### Crystals with the rutile structure: band gap, mean nearest-neighbour distance, density and lattice parameter c

Here we compare 13 crystals with the rutile structure. We calculate their band gap, mean nearest-neighbour distance, density and lattice parameter c with vdW-DF-C09, using SIESTA 5.4.2.

| crystal | band gap (eV) | mean nearest-neighbour distance (Å) | density (g/cm³) | c (Å) |
|---|---|---|---|---|
| MgF2 | 6.84 | 1.988 | 3.1 | 3.10 |
| SiO2 | 5.04 | 1.778 | 4.2 | 2.71 |
| SrBr2 | 4.84 | 2.967 | 3.7 | 4.71 |
| MgH2 | 3.64 | 1.936 | 1.4 | 3.04 |
| MnBr2 | 0.84 | 2.626 | 4.7 | 3.91 |
| SnO2 | 0.24 | 2.089 | 6.6 | 3.28 |
| RhO2 | 0.00 | 1.945 | 7.2 | 3.10 |
| IrO2 | 0.00 | 1.956 | 11.7 | 3.17 |
| CrBr2 | 0.00 | 2.575 | 4.8 | 3.84 |
| OsO2 | 0.00 | 1.949 | 11.6 | 3.20 |
| FeBr2 | 0.00 | 2.549 | 5.2 | 3.75 |
| RuO2 | 0.00 | 1.940 | 7.1 | 3.11 |
| GeSe2 | 0.00 | 2.585 | 5.2 | 3.85 |

The density and the band gap mostly move in opposite directions in this table. Compare SnO2 and CrBr2. The density of SnO2 is higher, 6.6 g/cm³ against 4.8 g/cm³, but its band gap is larger: 0.24 eV against 0.00 eV. The trend fails for SiO2 and MgH2 too. Here SiO2 carries the higher density (4.2 g/cm³ against 1.4 g/cm³), while the band gap of SiO2, 5.04 eV, is larger than the 3.64 eV of MgH2. On average, the density is 8.1 g/cm³ for the 6 crystals that contain oxygen and 4.0 g/cm³ for the others. The density ranges from 1.4 g/cm³ for MgH2 to 11.7 g/cm³ for IrO2.